For 12 films with (110) faces that contain nickel I computed the density of states near the Fermi level and work function with LDA. The calculations were carried out in SIESTA 5.4.2, and the table summarizes the results. All calculations start from structures that I relaxed previously with PBE.

| crystal | crystal structure | film | DOS within 0.2 eV of the Fermi level (states/eV per atom) | work function (eV) |
|---|---|---|---|---|
| AlNi(110) | CsCl type | 4.1 Å | 0.70 | 4.8 |
| MnNiAs(110) | half-Heusler | 10.0 Å | 0.41 | 4.5 |
| NiRu3(110) | Cmc2_1 | 4.5 Å | 1.63 | 4.9 |
| CoNi2Cu(110) | P4mm | 7.1 Å | 1.45 | 4.7 |
| Cd2Ni3Sn2(110) | C2/m | 3.9 Å | 0.71 | 4.3 |
| NiCuIrRu(110) | Pmm2 | 6.5 Å | 1.25 | 5.4 |
| TiAlNiRu(110) | P4mm | 6.5 Å | 0.51 | 4.6 |
| Nb3ZnNi(110) | I4mm | 9.3 Å | 0.88 | 4.4 |
| Mg7Ni2O9(110) | – | 14 Å, Ni at the surface | 0.38 | 5.6 |
| NiCuAgSn(110) | F-43m | 8.9 Å | 0.46 | 4.5 |
| Al2CoNi(110) | P4/mmm | 4.1 Å | 0.80 | 4.8 |
| Ni3Pt(110) | C2/m | 8.8 Å | 1.72 | 5.1 |

I see no systematic connection between the work function and the density of states near the Fermi level in these data. I find the highest density of states near the Fermi level for Ni3Pt(110) (1.72 states/eV per atom) and the lowest density of states near the Fermi level for Mg7Ni2O9(110) (0.38 states/eV per atom).